We calculated electron affinity, minimum direct gap and ionisation energy for 6 films that contain aluminium with HSE03, using the unnamed code, and put the results in the table below. All structures had already been relaxed with PBEsol before these calculations.

| crystal | crystal structure | film | electron affinity (eV) | minimum direct gap (eV) | ionisation energy (eV) |
|---|---|---|---|---|---|
| ScAlGaN3(11-20) | P3m1 | 8.1 Å | 2.3 | 2.683 | 5.02 |
| AlIn4As2P3(11-20) | R3m | 4.2 Å | 3.5 | 2.454 | 5.72 |
| AlBiO3(11-20) | R-3 | 5.0 Å | 2.9 | 3.818 | 6.67 |
| TaAlO4(001) | C2/m | 6.1 Å | 2.0 | 5.768 | 7.76 |
| AlInP2(110) | Pmc2_1 | 10.4 Å | 3.7 | 2.102 | 5.80 |
| AlGa4P5(11-20) | R3m | 5.8 Å | 5.0 | 1.009 | 5.81 |

Crystals with a larger electron affinity mostly have a smaller minimum direct gap. One exception is AlBiO3(11-20) against ScAlGaN3(11-20): AlBiO3(11-20) has the larger electron affinity (2.9 eV versus 2.3 eV), but its minimum direct gap is larger, 3.818 eV versus 2.683 eV. The largest minimum direct gap in the table belongs to TaAlO4(001), at 5.768 eV, and the smallest to AlGa4P5(11-20), at 1.009 eV. Averaged over the 3 crystals that contain phosphorus, minimum direct gap comes to 1.855 eV. For all the others it's 4.090 eV.